This table holds the distance to the site's neighbours, maximum gap near the Fermi level and change in volume per atom of 17 point defects in crystals that contain phosphorus. All values were computed in VASP at the PBE level.

```json
[
  {"crystal": "Al5GaP6", "crystal structure": "C222", "defect": "20% Si", "mean distance to neighbours (Å)": 2.307, "max. gap near the Fermi level (eV)": 1.4, "change in volume (%)": -2.29},
  {"crystal": "GaAlP2", "crystal structure": "R3m", "defect": "14.3% Si", "mean distance to neighbours (Å)": 2.301, "max. gap near the Fermi level (eV)": 1.6, "change in volume (%)": -0.96},
  {"crystal": "AlGa5As2P4", "crystal structure": "P3m1", "defect": "Zn-doped, cell of 36 atoms", "mean distance to neighbours (Å)": 2.420, "max. gap near the Fermi level (eV)": 0.3, "change in volume (%)": -0.33},
  {"crystal": "AlGa3In2P6", "crystal structure": "Cm", "defect": "16.7% Cd", "mean distance to neighbours (Å)": 2.532, "max. gap near the Fermi level (eV)": 0.8, "change in volume (%)": -0.27},
  {"crystal": "Al4As3P", "crystal structure": "P-43m", "defect": "Zn-doped, cell of 32 atoms", "mean distance to neighbours (Å)": 2.455, "max. gap near the Fermi level (eV)": 1.3, "change in volume (%)": -0.08},
  {"crystal": "Ga3BP4", "crystal structure": "R3m", "defect": "6.25% Si", "mean distance to neighbours (Å)": 2.269, "max. gap near the Fermi level (eV)": 0.8, "change in volume (%)": 0.01},
  {"crystal": "Al4In3As2P5", "crystal structure": "Cm", "defect": "Ge-doped, cell of 28 atoms", "mean distance to neighbours (Å)": 2.576, "max. gap near the Fermi level (eV)": 0.6, "change in volume (%)": 0.05},
  {"crystal": "Al5GaAs3P3", "crystal structure": "Cm", "defect": "Se-doped, cell of 24 atoms", "mean distance to neighbours (Å)": 2.570, "max. gap near the Fermi level (eV)": 1.2, "change in volume (%)": 0.26},
  {"crystal": "AlP", "crystal structure": "zinc blende", "defect": "Se-doped, cell of 32 atoms", "mean distance to neighbours (Å)": 2.558, "max. gap near the Fermi level (eV)": 1.4, "change in volume (%)": 0.39},
  {"crystal": "Al3As2P", "crystal structure": "Cm", "defect": "Cd-doped, cell of 36 atoms", "mean distance to neighbours (Å)": 2.593, "max. gap near the Fermi level (eV)": 1.5, "change in volume (%)": 1.17},
  {"crystal": "Al6Sb2As3P", "crystal structure": "Cm", "defect": "Te-doped, cell of 36 atoms", "mean distance to neighbours (Å)": 2.758, "max. gap near the Fermi level (eV)": 0.9, "change in volume (%)": 1.34},
  {"crystal": "BP", "crystal structure": "I-4m2", "defect": "Ge-doped, +1.5% biaxial strain in the (001) plane, cell of 32 atoms", "mean distance to neighbours (Å)": 2.245, "max. gap near the Fermi level (eV)": 0.8, "change in volume (%)": 1.44},
  {"crystal": "Ga4As3P", "crystal structure": "P3m1", "defect": "In-doped, cell of 32 atoms", "mean distance to neighbours (Å)": 2.582, "max. gap near the Fermi level (eV)": 0.3, "change in volume (%)": 1.51},
  {"crystal": "AlInP2", "crystal structure": "Cm", "defect": "Sn-doped, cell of 32 atoms", "mean distance to neighbours (Å)": 2.588, "max. gap near the Fermi level (eV)": 1.1, "change in volume (%)": 1.98},
  {"crystal": "AlGaInP3", "crystal structure": "Imm2", "defect": "Sn-doped, cell of 30 atoms", "mean distance to neighbours (Å)": 2.689, "max. gap near the Fermi level (eV)": 0.7, "change in volume (%)": 2.53},
  {"crystal": "Ga6AsP5", "crystal structure": "R3", "defect": "Pb-doped, cell of 24 atoms", "mean distance to neighbours (Å)": 2.704, "max. gap near the Fermi level (eV)": 0.5, "change in volume (%)": 3.86},
  {"crystal": "GaP", "crystal structure": "I-4m2", "defect": "25% Sn, +2.4% biaxial strain in the (001) plane", "mean distance to neighbours (Å)": 2.627, "max. gap near the Fermi level (eV)": 0.8, "change in volume (%)": 5.42}
]
```

The largest change in volume per atom in the set belongs to GaP with 25% Sn at 5.42 %, the smallest to Al5GaP6 with 20% Si at -2.29 %. On the whole, the distance to the site's neighbours rises with the change in volume per atom: where the change in volume per atom is larger, the distance to the site's neighbours tends to be larger too. One case against the tendency: Ge-doped BP has a change in volume per atom of 1.44 % and AlGa3In2P6 with 16.7% Cd one of -0.27 %, but the distance to the site's neighbours of Ge-doped BP (2.245 Å) is smaller than that of AlGa3In2P6 with 16.7% Cd (2.532 Å). Split by whether they contain aluminium, the crystals give mean changes in volume per atom of 0.32 % (the 12 that do) and 2.45 % (the rest).